## Shear modulus, formation energy, bulk modulus and lattice parameter a for a set of crystals of space group P2 that contain oxygen

Listed below are 15 crystals of space group P2 that contain oxygen together with their shear modulus, formation energy, bulk modulus and lattice parameter a, as calculated in SevenNet at the SevenNet-l3i5 level.

| crystal | shear modulus (GPa) | formation energy (eV/atom) | bulk modulus (GPa) | a (Å) |
|---|---|---|---|---|
| TiSiO4 | 18.4 | -2.894 | 61 | 5.97 |
| SnSiO4 | 17.5 | -2.030 | 23 | 5.84 |
| ZrHfTiGeO8 | 44.5 | -2.833 | 176 | 5.48 |
| LaYTaNbO8 | 56.8 | -3.162 | 130 | 5.25 |
| HfSi2GeO8 | 81.0 | -2.441 | 184 | 5.23 |
| NdYTa2O8 | 63.1 | -3.232 | 132 | 5.22 |
| Y2TaNbO8 | 61.8 | -3.169 | 133 | 5.16 |
| Li6BiAsO8 | 48.3 | -1.655 | 83 | 5.16 |
| LuYTa2O8 | 46.8 | -3.269 | 78 | 5.10 |
| Li6NbAsO8 | 49.0 | -2.072 | 87 | 5.07 |
| LuScTa2O8 | 63.6 | -3.237 | 160 | 4.92 |
| Sc2TaNbO8 | 64.0 | -3.098 | 169 | 4.85 |
| Hf2GeSnO8 | 71.4 | -2.540 | 178 | 4.80 |
| HfSiGe2O8 | 88.2 | -2.270 | 215 | 4.52 |
| Si3SnO8 | 135.9 | -2.224 | 235 | 4.31 |

The shear modulus and the bulk modulus tend to rise together: a higher shear modulus mostly goes with a higher bulk modulus. One case running against this is LaYTaNbO8, whose shear modulus (56.8 GPa) exceeds that of ZrHfTiGeO8 (44.5 GPa) while its bulk modulus (130 GPa) is lower than that of ZrHfTiGeO8 (176 GPa). The 4 crystals that contain germanium have a mean bulk modulus of 188 GPa, the others a mean of 117 GPa.